Crystals that contain palladium: net spin moment per atom and formation energy

Let us work through a set of 11 crystals that contain palladium. Their net spin moment per atom and formation energy were calculated with the unnamed plane-wave code at the r2SCAN level and are listed below.

\begin{tabular}{lrrr}
\hline
crystal & structure & net moment per atom (μB) & formation energy (eV/atom) \\
\hline
Na4CuPdF8 & P-1 & 0.071 & -2.4037 \\
Al2Ni5Pd & I4/mmm & 0.220 & -0.4202 \\
Sr4MnPdO6 & C2/m & 0.328 & -2.4915 \\
HfFePd6 & P4/mmm & 0.554 & -0.5231 \\
Ni4PdPt2 & R3m & 0.621 & 0.0129 \\
Cr2Pd3Pt3 & Fmmm & 0.733 & -0.2490 \\
InFeAgPd & F-43m & 0.848 & -0.0347 \\
MnNi4Pd2Pt & P4mm & 1.005 & -0.1241 \\
MnInAgPd & F-43m & 1.106 & -0.2989 \\
Fe2PdPt5 & I4/mmm & 1.179 & -0.2780 \\
FeCoPd2 & F-43m & 1.418 & 0.0161 \\
\hline
\end{tabular}

The net spin moment per atom ranges from 0.071 μB for Na4CuPdF8 up to 1.418 μB for FeCoPd2. There is a clear tendency here: where the formation energy is higher, the net spin moment per atom is usually larger too. An exception appears with Ni4PdPt2 and MnInAgPd. Although Ni4PdPt2 has the higher formation energy (0.0129 eV/atom against −0.2989 eV/atom), its net spin moment per atom of 0.621 μB is smaller than the 1.106 μB of MnInAgPd.

Some of the crystals in this list exist only on paper. Calculations of this kind do not settle whether all of them can be made.